We start from a table of 6 crystals of space group R3 that contain iodine. For each one it gives the lattice parameter a and shear modulus, as calculated with PBE+D3(BJ) in VASP.

```
crystal  a (Å)  shear modulus (GPa)
LaAsI6    7.50                  5.8
BiSbI6    7.46                  7.0
AsPI6     7.01                 10.3
LaYI6     7.64                  5.5
SnPbI6    7.56                  5.5
SbAsI6    7.25                  8.3
```

Crystals with a higher shear modulus mostly have a smaller lattice parameter a. If we separate the 3 crystals that contain arsenic from the rest, the mean shear modulus is 8.1 GPa for the first group and 6.0 GPa for the second.